# Crystals of space group P3m1 that contain sulfur: shear modulus and elastic constant C12

Values of shear modulus and elastic constant C12 for 7 crystals of space group P3m1 that contain sulfur are given below. They were calculated with LAMMPS 22 Jul 2025 at the Stillinger-Weber level.

| crystal | shear modulus (GPa) | C12 (GPa) |
|---|---|---|
| Cd3TeSeS | 27.5 | 31.1 |
| Cd6Te2SeS3 | 28.7 | 32.2 |
| Cd6SeS5 | 39.6 | 34.5 |
| Hg8Te4SeS3 | 16.0 | 39.4 |
| Hg6Te2SeS3 | 17.0 | 41.8 |
| Zn5CdS6 | 27.6 | 55.9 |
| Zn6Te2SeS3 | 35.4 | 89.1 |

For Zn6Te2SeS3 the elastic constant C12 is 89.1 GPa, the highest value here. For Cd3TeSeS it is 31.1 GPa, the lowest value. Knowing the shear modulus of a crystal here says little about its elastic constant C12. Mean elastic constant C12: 38.4 GPa for the 4 crystals that contain cadmium, 56.8 GPa for the rest.